# Calculated density, lattice parameter a and formation energy for crystals of space group P-43m that contain sulfur

Below you'll find density, lattice parameter a and formation energy for 9 crystals of space group P-43m that contain sulfur. These are calculated values (PBE, run in GPAW). The mean atomic mass isn't a calculated result. It follows directly from the formula.

| crystal | density (g/cm³) | a (Å) | formation energy (eV/atom) | mean atomic mass (u) |
|---|---|---|---|---|
| K4SnS4 | 2.4 | 6.5664 | -0.97 | 44.82 |
| Be4SeS3 | 2.9 | 4.9598 | -0.99 | 26.40 |
| Rb4SnS4 | 3.1 | 6.8264 | -0.96 | 65.42 |
| Cs4SnS4 | 3.6 | 7.1221 | -1.00 | 86.51 |
| KLi4Ag3S4 | 3.6 | 6.1973 | -0.73 | 43.23 |
| Y4Sb2S3 | 3.8 | 6.7345 | -1.06 | 77.26 |
| Li4InAg3S4 | 4.2 | 6.1919 | -0.61 | 49.54 |
| Zn3CdS4 | 4.2 | 5.5607 | -0.77 | 54.60 |
| Zn4SeS3 | 4.3 | 5.5115 | -0.79 | 54.58 |

- At the top end for lattice parameter a is Cs4SnS4 with 7.1221 Å. At the bottom is Be4SeS3 with 4.9598 Å.
- There is a general tendency for the mean atomic mass to be higher where the lattice parameter a is larger, with some exceptions.
- K4SnS4 doesn't fit that tendency. Its lattice parameter a is larger than that of Zn3CdS4 (6.5664 Å against 5.5607 Å), yet its mean atomic mass is lower (44.82 u against 54.60 u).